# Calculated mean nearest-neighbour distance, minimum direct gap, effective electron mass and density of crystals of space group Ibam

Here are the calculated mean nearest-neighbour distance, minimum direct gap, effective electron mass and density of 6 crystals of space group Ibam. Method: r2SCAN+rVV10, run in VASP 6.6.1.

```
crystal  mean nearest-neighbour distance (Å)  minimum direct gap (eV)  electron mass (mₑ)  density (g/cm³)
SnSe2                                 2.5537                      1.8                 0.5              4.7
GeSe2                                 2.3742                      1.3                 0.5              4.4
SiSe2                                 2.2839                      2.2                 0.7              3.7
CdCl2                                 2.5183                      3.6                 0.4              3.8
SiS2                                  2.1314                      3.4                 0.9              2.1
BeCl2                                 2.0282                      7.2                 0.6              2.0
```

- The density and the mean nearest-neighbour distance mostly go together: a higher density usually means a larger mean nearest-neighbour distance.
- Not all crystals follow this. GeSe2 has a higher density than CdCl2, 4.4 g/cm³ against 3.8 g/cm³. Its mean nearest-neighbour distance, 2.3742 Å, is still smaller than the 2.5183 Å of CdCl2.
- The series SiSe2 2.2839 Å, GeSe2 2.3742 Å, SnSe2 2.5537 Å shows the mean nearest-neighbour distance increasing steadily down the group.
- The largest mean nearest-neighbour distance is found for SnSe2 (2.5537 Å), the smallest mean nearest-neighbour distance for BeCl2 (2.0282 Å).